The following 7 crystals of space group P6_3mc were calculated with Stillinger-Weber. The program was LAMMPS. The table shows their mean nearest-neighbour distance and density. Unlike the other columns, the mean atomic mass requires no calculation. The formula determines it.

\begin{tabular}{lrrr}
\hline
crystal & mean nearest-neighbour distance (Å) & mean atomic mass (u) & density (g/cm³) \\
\hline
Zn2CdS3 & 2.3637 & 57 & 4.398 \\
Zn3SeS2 & 2.3646 & 57 & 4.497 \\
Zn3HgS4 & 2.3711 & 66 & 5.171 \\
ZnTe & 2.6417 & 96 & 5.643 \\
Cd3TeSe2 & 2.6461 & 104 & 5.806 \\
Zn2HgTe3 & 2.6623 & 119 & 6.579 \\
ZnHg3S4 & 2.4230 & 99 & 6.961 \\
\hline
\end{tabular}

The mean nearest-neighbour distance spans a range from 2.3637 Å for Zn2CdS3 to 2.6623 Å for Zn2HgTe3. On the whole, the mean nearest-neighbour distance is larger where the mean atomic mass is higher. This is a tendency, not a law. Compare ZnHg3S4 and ZnTe. The mean atomic mass of ZnHg3S4 is higher, at 99 u against 96 u. Yet its mean nearest-neighbour distance is smaller: 2.4230 Å against 2.6417 Å.